# Minimum direct gaps of crystals that contain aluminium

We calculated minimum direct gaps for 11 crystals that contain aluminium with PBEsol, running GPAW. The values follow. All calculations use structures relaxed with PBE. Mean atomic masses come from the formulas, not from the calculations.

| crystal | minimum direct gap (eV) | mean atomic mass (u) |
|---|---|---|
| Ga3AlAs4 (P3m1) | 0.396 | 66.98 |
| AlGa2As3 (Imm2) | 0.648 | 65.20 |
| AlGaIn2N4 (Cm) | 0.721 | 47.80 |
| Al2CoO4 (spinel) | 0.889 | 25.27 |
| Ca2NbAlS6 (R3) | 1.265 | 39.24 |
| AlAgSeS (Cc) | 1.321 | 61.47 |
| Al7Sb3As3P (P1) | 1.477 | 57.85 |
| TaAlO4 (Cmmm) | 1.600 | 45.32 |
| AlInO3 (R3m) | 2.189 | 37.96 |
| AlGaO3 (R3m) | 2.696 | 28.94 |
| Al2O3 (R3m) | 3.858 | 20.39 |

Broadly, minimum direct gap falls as mean atomic mass rises. TaAlO4 and Al2CoO4 go against this tendency. The mean atomic mass of TaAlO4 is 45.32 u and that of Al2CoO4 is 25.27 u, but the minimum direct gap of TaAlO4, 1.600 eV, is larger than that of Al2CoO4, 0.889 eV. Of all entries, Al2O3 has the largest minimum direct gap (3.858 eV) and Ga3AlAs4 the smallest (0.396 eV). The minimum direct gap averages 2.246 eV among the 5 crystals that contain oxygen and 0.971 eV among the rest.